We calculated the work function and surface energy of 7 films with (100) faces with PBEsol, using VASP. The table shows the results.

```
crystal,crystal structure,film,work function (eV),surface energy (J/m²)
Co3Pd2PtO6(100),C2/m,9.8 Å,4.93,1.815
Ga5SbAs2P2(100),I-4m2,6.0 Å,4.72,0.742
Ta3Ga2(100),P4/mbm,10.2 Å,4.47,2.955
CaPd2P2(100),I4/mmm,6.2 Å,4.08,1.109
Li2CdAg(100),F-43m,9.2 Å,3.83,0.829
Sc3CoC4(100),Immm,3.4 Å,3.15,2.070
Hf3C2N(100),C2/m,6.8 Å,3.12,1.798
```

The surface energy ranges from 0.742 J/m² for Ga5SbAs2P2(100) to 2.955 J/m² for Ta3Ga2(100). For these crystals, knowing the work function says little about the surface energy.